Each of the 12 crystals that contain selenium in the table was calculated with MACE-MPA-0 using MACE 0.3.16, and the columns give their density and volume per atom.

```
crystal             density (g/cm³)  volume per atom (Å³)
Mg4PbTe4Se (R3m)               4.21                35.275
Mg2Zn2Te3Se (Pmm2)             4.38                30.382
Ga2Ag2SeS3 (Fmm2)              4.79                23.000
Al3GaSe6 (R3)                  4.88                21.236
SrSnSe3 (Pnma)                 5.26                27.976
HfSe2 (I-42d)                  5.50                33.883
TiNb2VSe8 (C2/m)               5.92                21.426
GaAgTeSe (Fmmm)                6.35                25.120
BiSbTe2Se (Cm)                 6.52                33.849
Zn3Te2Se (P-3m1)               6.59                22.281
SnPb2Te2Se (P-3m1)             7.33                32.761
Pb2SeS (Pmm2)                  7.51                29.037
```

For these crystals, the density and the volume per atom appear to be unrelated. We obtain the density by dividing the mean atomic mass by the volume per atom. Taking the mass in u and the volume in Å³, the quotient times 1.6605 is the density in g/cm³.

With 6.52 g/cm³ and 6.59 g/cm³, BiSbTe2Se and Zn3Te2Se are close in density, yet their volume per atom is 33.849 Å³ and 22.281 Å³ respectively. The highest density in the table belongs to Pb2SeS (7.51 g/cm³), the lowest to Mg4PbTe4Se (4.21 g/cm³).